## Crystals that contain nitrogen compared by minimum direct gaps

The following table gives calculated minimum direct gaps for 7 crystals that contain nitrogen. The calculations used SCAN and were carried out in VASP. Structural relaxation was done separately, with LDA, ahead of the calculations reported here. The mean atomic mass is listed for reference only. It is taken from the formula and was not calculated.

| crystal | minimum direct gap (eV) | mean atomic mass (u) |
|---|---|---|
| SrZrN2 (R-3m) | 1.002 | 52 |
| ScAlN2 (P-6m2) | 2.425 | 25 |
| Si3N4 (P6_3/m) | 5.220 | 20 |
| Sn3N4 (P6_3/m) | 0.579 | 59 |
| Sc2AlGa2N5 (R3m) | 1.773 | 33 |
| Si2Ge3SnN8 (Pm) | 2.865 | 36 |
| Ge3N4 (P6_3/m) | 2.812 | 39 |

Of the crystals listed, Si3N4 has the largest minimum direct gap (5.220 eV) and Sn3N4 has the smallest minimum direct gap (0.579 eV). The table shows an inverse tendency between minimum direct gap and mean atomic mass. A larger minimum direct gap mostly comes with a lower mean atomic mass.

A counterexample: Si2Ge3SnN8 (minimum direct gap 2.865 eV, mean atomic mass 36 u) and ScAlN2 (minimum direct gap 2.425 eV, mean atomic mass 25 u). The minimum direct gap of Si2Ge3SnN8 is larger, yet its mean atomic mass is higher. For Si3N4 5.220 eV, Ge3N4 2.812 eV, Sn3N4 0.579 eV, where only one element changes down a group of the periodic table, the minimum direct gap decreases throughout.